**Calculated formation energy, density of states near the Fermi level, mean nearest-neighbour distance and density for crystals that contain rhenium**

For 13 crystals that contain rhenium, I give the formation energy, density of states near the Fermi level, mean nearest-neighbour distance and density below. These are calculated values, obtained with LDA as implemented in SIESTA.

```
crystal    structure  formation energy (eV/atom)  DOS within 0.2 eV of the Fermi level (states/eV per atom)  mean nearest-neighbour distance (Å)  density (g/cm³)
TiReSeS3        P3m1                      -0.966                                                      0.688                               2.4081              6.4
ReMo2SeS5         Cm                      -0.886                                                      0.471                               2.3982              6.6
TaReS4         P-6m2                      -0.962                                                      0.707                               2.4079              7.9
TaReSeS3        P3m1                      -0.867                                                      0.756                               2.4299              8.4
ReMoSe4           Cm                      -0.380                                                      0.386                               2.5135              8.4
ReMoTe4           Cm                       0.024                                                      0.393                               2.6930              8.8
ReWTe2S2       P-6m2                      -0.339                                                      0.372                               2.5650              9.6
Re2Se3S         P3m1                      -0.176                                                      0.685                               2.4839              9.8
ReWTe4            Cm                       0.133                                                      0.357                               2.6961              9.8
ReTeS         P6_3mc                      -0.172                                                      0.745                               2.4921              9.8
ReTe2      CdI2 type                       0.405                                                      0.858                               2.6907             10.2
Pd5Re3          Pmm2                      -0.005                                                      0.783                               2.6748             16.1
Pt3Re         I4/mmm                      -0.074                                                      0.637                               2.7139             22.1
```

As a rule, the mean nearest-neighbour distance is larger where the formation energy is higher, with some exceptions. ReTe2 and Pt3Re do not fit the tendency. With 0.405 eV/atom against -0.074 eV/atom, ReTe2 has the higher formation energy, while its mean nearest-neighbour distance of 2.6907 Å is smaller than the 2.7139 Å of Pt3Re.

The tendency also fails for ReMo2SeS5 and TiReSeS3. I get -0.886 eV/atom and -0.966 eV/atom for the formation energy, so ReMo2SeS5 has the higher formation energy, but I get 2.3982 Å and 2.4081 Å for the mean nearest-neighbour distance, so its mean nearest-neighbour distance is smaller. For the 7 entries that contain sulfur, the mean formation energy comes to -0.624 eV/atom. For the others it is 0.017 eV/atom. The highest formation energy in the table belongs to ReTe2, at 0.405 eV/atom, and the lowest to TiReSeS3, at -0.966 eV/atom. As is usual for LDA, volumes come out slightly small and densities slightly high.